## Computed elastic constant C13, band gap and elastic constant C44 of crystals of space group P-3m1

The table lists the elastic constant C13, band gap and elastic constant C44 of 9 crystals of space group P-3m1, which we calculate with PBEsol in VASP 6.6.1.

| crystal | C13 (GPa) | band gap (eV) | C44 (GPa) |
|---|---|---|---|
| SrCa2N2 | 52.62 | 1.6 | 50 |
| ScIn2N3 | 100.01 | 1.2 | 92 |
| CaMg2SbAs | 25.43 | 0.9 | 35 |
| SiC5 | 90.70 | 0.5 | 268 |
| MgPb2SeS2 | 48.08 | 0.2 | 45 |
| Al2CuRu3 | 118.17 | 0.0 | 90 |
| TaMo2C2N | 253.99 | 0.0 | 135 |
| NiPd | 153.61 | 0.0 | 45 |
| Cu2Pt3 | 141.01 | 0.0 | 38 |

The 3 crystals that contain nitrogen have a mean band gap of 0.9 eV, and the others have one of 0.3 eV. The table shows a tendency for the elastic constant C13 to decrease as the band gap increases. A case that does not fit is the comparison of ScIn2N3 (band gap 1.2 eV, elastic constant C13 100.01 GPa) with MgPb2SeS2 (band gap 0.2 eV, elastic constant C13 48.08 GPa), where the larger band gap is accompanied by a higher elastic constant C13.